**Results: Poisson's ratio, density and Debye temperature of crystals of two elements**

For 9 crystals of two elements, we calculated the Poisson's ratio, density and Debye temperature with PET-MAD-S 1.6 in UPET, and the results are collected below.

```
crystal             Poisson's ratio  density (g/cm³)  elastic Debye temperature (K)
Hf6C5 (C2/m)                  0.182             12.6                         471.45
FeSe2 (Pnnm)                  0.191              7.2                         459.12
NaF (rock salt)               0.237              2.9                         495.06
Si11Sn5 (Pm)                  0.263              3.9                         358.02
YS (rock salt)                0.305              4.7                         356.75
Cu3Pt (Cu3Au type)            0.314             12.8                         343.11
SrSi2 (P4_332)                0.316              3.4                         318.15
TaW (Imma)                    0.330             17.9                         257.58
InTe (rock salt)              0.336              6.6                         160.15
```

- There is a general tendency here: where the Poisson's ratio is higher, the Debye temperature is usually lower.
- This does not hold for NaF and Hf6C5. The Poisson's ratio of NaF is higher (0.237 against 0.182), but its Debye temperature of 495.06 K is higher than the 471.45 K of Hf6C5.
- Of all the entries, InTe comes out with the highest Poisson's ratio (0.336) and Hf6C5 with the lowest Poisson's ratio (0.182).